# Table of surface energy and mean nearest-neighbour distance: films with (010) faces

This table holds calculated surface energy and mean nearest-neighbour distance for 11 films with (010) faces. The method is SevenNet-0, and the program is SevenNet.

```
crystal          crystal structure    film  surface energy (J/m²)  mean nearest-neighbour distance (Å)
ScIn2Cu3O6(010)               C2/m   9.8 Å                  0.729                                 1.91
PtGe2(010)                    Pnnm   9.3 Å                  0.790                                 2.50
NiPt3Si4(010)               P2_1/m   5.3 Å                  0.943                                 2.34
LaYO3(010)                    C2/m   7.6 Å                  1.002                                 2.24
ZrHfO4(010)                     Pc  15.9 Å                  1.041                                 2.03
ZrP2(010)                     Pnma   7.0 Å                  1.118                                 2.43
AlInO3(010)                     Cc  12.3 Å                  1.147                                 1.82
MgHf2O5(010)                  Cmcm  10.4 Å                  1.555                                 1.99
NiRuSi2(010)                Pmn2_1  16.4 Å                  1.827                                 2.38
Ge2SiN4(010)                P2_1/m   6.0 Å                  2.024                                 1.73
TaW6(010)                     Fmmm  11.2 Å                  3.062                                 2.70
```

Here surface energy says little about mean nearest-neighbour distance. The surface energy is highest for TaW6(010), at 3.062 J/m², and lowest for ScIn2Cu3O6(010), at 0.729 J/m².